**Maximum shift of a host atom and density of states near the Fermi level of hydrogen interstitials in crystals that contain boron**

We list 12 hydrogen interstitials in crystals that contain boron in the table below. Each row shows the maximum shift of a host atom and density of states near the Fermi level of one crystal. These values were computed with PBEsol in the unnamed plane-wave code.

```
crystal,crystal structure,defect,max. shift of a host atom (Å),DOS within 0.4 eV of the Fermi level (states/eV per atom)
MoB4,Immm,"H interstitial, cell of 41 atoms",0.090,0.110
WB4,Immm,"H interstitial, cell of 41 atoms",0.096,0.107
Co9Ge4B2,I-42m,"H interstitial, cell of 31 atoms",0.154,0.876
W2B,I4/mcm,"H interstitial, cell of 25 atoms",0.049,0.518
CaB3C3,R3m,"H interstitial, cell of 29 atoms",0.581,0.257
RuB2,Pmmn,"H interstitial, cell of 25 atoms",0.029,0.294
CrB,Cmcm,"H interstitial, cell of 25 atoms",0.093,0.655
TiB,Pnma,"H interstitial, cell of 33 atoms",0.037,0.494
ThB6,Pm-3m,"H interstitial, cell of 29 atoms",0.034,0.222
NaPt3B,P6/mmm,"H interstitial, cell of 31 atoms",0.096,0.277
Fe2B,I4/mcm,"H interstitial, cell of 25 atoms",0.082,0.829
Cr3B2,P4/mbm,"H interstitial, cell of 31 atoms",0.219,0.765
```

Knowing the density of states near the Fermi level of a crystal here says little about its maximum shift of a host atom. The highest density of states near the Fermi level belongs to the H interstitial in Co9Ge4B2. The lowest density of states near the Fermi level belongs to the H interstitial in WB4.